Crystals of space group Pm: density, formation energy and mean nearest-neighbour distance

Below are density, formation energy and mean nearest-neighbour distance for 10 crystals of space group Pm, as obtained from calculations with PBEsol in SIESTA 5.4.2.

```
crystal,density (g/cm³),formation energy (eV/atom),mean nearest-neighbour distance (Å)
YAl3N4,3.8,-1.5671,1.9238
Ta4NbWCN5,13.3,-1.3111,2.0623
MgZn2CdS4,3.8,-0.9811,2.3610
NiPdPt2Si4,9.8,-0.6475,2.3782
TiPdPt2Si3Ge,9.4,-0.5783,2.4676
In3Ag5O4,7.5,-0.3775,2.1303
Ni3Sn2BiSb,9.5,-0.1004,2.5958
AlGaIn4Sb6,5.4,-0.0780,2.7427
NiAg2Sn,9.9,0.0396,2.6444
SiGe3Sn4,5.2,0.0987,2.5729
```

- A larger mean nearest-neighbour distance mostly goes with a higher formation energy in this table.
- NiPdPt2Si4 and In3Ag5O4 do not follow this tendency. NiPdPt2Si4 has the larger mean nearest-neighbour distance (2.3782 Å against 2.1303 Å), but its formation energy is lower (-0.6475 eV/atom against -0.3775 eV/atom).
- A second exception is AlGaIn4Sb6 against SiGe3Sn4: the mean nearest-neighbour distance of AlGaIn4Sb6 is larger (2.7427 Å against 2.5729 Å), yet its formation energy is lower (-0.0780 eV/atom against 0.0987 eV/atom).
- The formation energy ranges from -1.5671 eV/atom for YAl3N4 to 0.0987 eV/atom for SiGe3Sn4.
- The mean formation energy is 0.0126 eV/atom among the 3 crystals that contain tin and -0.7915 eV/atom among the rest.